### Outward shift of the neighbours and maximum shift of a host atom of point defects in crystals that contain carbon

Calculated outward shift of the neighbours and maximum shift of a host atom are tabulated for 11 point defects in crystals that contain carbon. Calculations were done with r2SCAN in VASP 6.6.1.

| crystal | crystal structure | defect | mean outward shift of neighbours (Å) | max. shift of a host atom (Å) |
|---|---|---|---|---|
| SiC | P3m1 | Si vacancy (site 1 of 3), cell of 23 atoms | 0.27 | 0.3 |
| B13C2 | R-3m | B vacancy (next to 2 C), cell of 29 atoms | 0.13 | 0.1 |
| ZrNbCN | P3m1 | Zr vacancy, cell of 35 atoms | 0.08 | 0.1 |
| Nb2PC | P6_3/mmc | P vacancy, cell of 31 atoms | 0.04 | 0.1 |
| Ta3NbC4 | I4/mmm | Ta vacancy (site 2 of 2), cell of 31 atoms | 0.03 | 0.1 |
| NbC | rock salt | Nb vacancy, cell of 31 atoms | 0.03 | 0.1 |
| TiTaCN | P4/mmm | Ta vacancy, cell of 31 atoms | 0.02 | 0.1 |
| Zr3Ta3Al2C4 | P-3m1 | Al vacancy, cell of 35 atoms | -0.01 | 0.1 |
| TaVC | P3m1 | V-on-Ta antisite, cell of 27 atoms | -0.03 | 0.0 |
| GeC7 | P-43m | C vacancy (next to 3 C and 1 Ge), cell of 63 atoms | -0.08 | 0.8 |
| GeC | – | C-on-Ge antisite, sheet, cell of 32 atoms | -0.36 | 0.4 |

Knowing the outward shift of the neighbours of a crystal here says little about its maximum shift of a host atom. The Si vacancy in SiC has the largest outward shift of the neighbours in the table, at 0.27 Å. The C-on-Ge antisite in GeC has the smallest, at -0.36 Å.